Table of lattice parameter a and transverse speed of sound for crystals with the rock-salt structure that contain sulfur

Below are the lattice parameter a and transverse speed of sound of 7 crystals with the rock-salt structure that contain sulfur, all calculated with optB88-vdW in CP2K 2026.2.

| crystal | a (Å) | transverse speed of sound (km/s) |
|---|---|---|
| LuS | 5.3606 | 2.315 |
| LaS | 5.8975 | 2.572 |
| YS | 5.5126 | 3.092 |
| ZnS | 5.1204 | 3.123 |
| GeS | 5.5103 | 3.355 |
| CaS | 5.6999 | 4.074 |
| MgS | 5.2419 | 4.823 |

For these crystals, the lattice parameter a does not follow the transverse speed of sound in any obvious way. Looking at transverse speed of sound, MgS comes out highest at 4.823 km/s and LuS lowest at 2.315 km/s.